# Results for point defects in crystals that contain selenium: distance to the site's neighbours and change in volume per atom

The table below lists the distance to the site's neighbours and change in volume per atom of 15 point defects in crystals that contain selenium. All values were calculated with PET-OMat-S in UPET.

| crystal | crystal structure | defect | mean distance to neighbours (Å) | change in volume (%) |
|---|---|---|---|---|
| Y2Nb2SeSN4 | P-6m2 | 8.33% C | 2.163 | 0.503 |
| Cd4Hg2Se3S3 | P3m1 | 16.7% Ga | 2.369 | -0.853 |
| CdSe | wurtzite | 25% Ti | 2.584 | -2.993 |
| Ge4TeSe2S | R3m | Cl-doped, cell of 32 atoms | 2.876 | 0.186 |
| NiCu2SnSe4 | I-4 | Bi-doped, cell of 32 atoms | 2.794 | 0.865 |
| Cd3HgSe2S2 | P3m1 | Ga-doped, cell of 32 atoms | 2.498 | -0.894 |
| SnSe | rock salt | 25% Bi | 3.048 | 1.937 |
| AlInHgSe2S2 | C2 | Ag-doped, cell of 35 atoms | 2.628 | -0.275 |
| ZnCdSeS | R3m | 25% P | 2.405 | -0.055 |
| Li2In2SeS3 | C2 | 16.7% P | 2.580 | 1.208 |
| MgPbTeSe | R3m | Ga-doped, cell of 28 atoms | 3.146 | -1.178 |
| Li2Mg3As2Se | P4/mmm | 16.7% Sb | 2.864 | 4.112 |
| Pb2SeS | P4/nmm | 12.5% P | 2.954 | -0.478 |
| Al4Te2SeS | Pm | P-doped, cell of 32 atoms | 2.325 | 0.605 |
| Mg3Pb3SeS5 | P3m1 | Bi-doped, cell of 48 atoms | 2.928 | -0.192 |

- In the change in volume per atom column, the top value is found for Li2Mg3As2Se with 16.7% Sb and the bottom value for CdSe with 25% Ti, 4.112 % and -2.993 % respectively.
- Sorting by change in volume per atom does not put the distance to the site's neighbours values into any recognisable order.
- The 4 crystals that contain cadmium have a mean change in volume per atom of -1.199 %, the others one of 0.663 %.